## Calculated formation energy and mean nearest-neighbour distance of crystals that contain niobium

We calculated the formation energy and mean nearest-neighbour distance for 13 crystals that contain niobium with MACE-MPA-0 in MACE, and the results are listed below. The mean atomic mass only depends on which atoms are in the formula, so it is not part of the calculated results.

```
crystal      structure  mean atomic mass (u)  formation energy (eV/atom)  mean nearest-neighbour distance (Å)
KLaHfNbO6        F-43m                  54.5                      −3.065                                 2.20
Li2TaNbO6       P4/mmm                  38.4                      −2.599                                 2.11
KSrNbBiO6        F-43m                  52.5                      −2.236                                 2.23
NbSbO4          P2_1/c                  46.4                      −2.211                                 1.95
Nb2PbAs2O9      I4/mmm                  49.1                      −1.897                                 2.02
NbTeO             Cmmm                  78.8                      −1.282                                 2.32
TaNb3N4           Imm2                  64.5                      −1.088                                 2.20
Nb2N             P-31m                  66.6                      −0.874                                 2.18
ZrNbC2          P4/mmm                  52.0                      −0.724                                 2.30
Zr3Ti4NbSi8       Pmm2                  48.9                      −0.523                                 2.62
NbMnB4            Pmmm                  31.8                      −0.494                                 1.94
TiNbRu2           Pmma                  85.7                      −0.476                                 2.63
Nb2Co3Pt3        P-4m2                 118.5                      −0.378                                 2.69
```

There is a tendency here: a higher mean atomic mass usually goes along with a larger mean nearest-neighbour distance. Here is one case that does not fit: the mean atomic mass is 66.6 u for Nb2N and 48.9 u for Zr3Ti4NbSi8, while the mean nearest-neighbour distance is 2.18 Å for Nb2N and 2.62 Å for Zr3Ti4NbSi8, so Nb2N has the smaller mean nearest-neighbour distance of the two. The mean atomic mass is almost equal for Nb2PbAs2O9 (49.1 u) and Zr3Ti4NbSi8 (48.9 u). Their mean nearest-neighbour distance, however, differs clearly, with 2.02 Å for Nb2PbAs2O9 and 2.62 Å for Zr3Ti4NbSi8.